The following table gives minimum direct gap and electron affinity for 8 films that contain arsenic. These are calculated values, obtained with VASP 6.6.1 at the optB86b-vdW level. The crystal structures were relaxed beforehand with PBE.

| crystal | crystal structure | film | minimum direct gap (eV) | electron affinity (eV) |
|---|---|---|---|---|
| ZnSiAsP(11-20) | – | 8 Å, As at the surface | 0.2 | 4.95 |
| ZnGeAsP(11-20) | R3m | 8.0 Å | 0.5 | 4.81 |
| ZnGeAs2(110) | I-42d | 10.2 Å | 0.6 | 4.68 |
| GaIn2As3(11-20) | – | 11 Å, As at the surface | 0.6 | 4.42 |
| ScAlAs2(11-20) | R-3m | 7.6 Å | 0.3 | 4.30 |
| Ga5In10Sb4As11(11-20) | – | 11 Å, Sb at the surface | 0.5 | 4.29 |
| Al2InAs3(11-20) | P3m1 | 8.3 Å | 1.3 | 4.15 |
| Ga2SbAs(11-20) | P3m1 | 8.4 Å | 1.0 | 4.04 |

On the whole, crystals with a larger electron affinity have a smaller minimum direct gap. Compare ZnGeAs2(110) with ScAlAs2(11-20): electron affinity 4.68 eV against 4.30 eV, minimum direct gap 0.6 eV against 0.3 eV. Here the larger electron affinity comes with a larger minimum direct gap, contrary to the tendency. Splitting the table, the 3 crystals that contain zinc give a mean minimum direct gap of 0.4 eV and the others 0.7 eV.